Crystals of space group I4_1/amd: calculated c-axis lattice thermal conductivity at 300 K and minimum direct gap

The following table gives the c-axis lattice thermal conductivity at 300 K and minimum direct gap of 6 crystals of space group I4_1/amd, as calculated with r2SCAN in VASP. The mean atomic mass given in the table was not a result of the calculations but followed directly from the chemical formula.

| crystal | c-axis lattice thermal conductivity at 300 K (W/(m K)) | mean atomic mass (u) | minimum direct gap (eV) |
|---|---|---|---|
| LiAlO2 | 21.2 | 16.5 | 7.5 |
| SnO2 | 17.9 | 50.2 | 2.7 |
| ScInN2 | 13.7 | 46.9 | 2.1 |
| YInN2 | 9.9 | 57.9 | 1.8 |
| LuInN2 | 13.8 | 79.5 | 1.5 |
| Si2Sn | 32.0 | 58.3 | 0.2 |

- Among these crystals, Si2Sn had the smallest minimum direct gap (0.2 eV) and LiAlO2 the largest (7.5 eV).
- A tendency was apparent for the mean atomic mass to be lower in crystals whose minimum direct gap was larger.
- A comparison of SnO2 and ScInN2 gave a contrary result: SnO2 had a larger minimum direct gap (2.7 eV, against 2.1 eV for ScInN2), but its mean atomic mass was higher (50.2 u, against 46.9 u).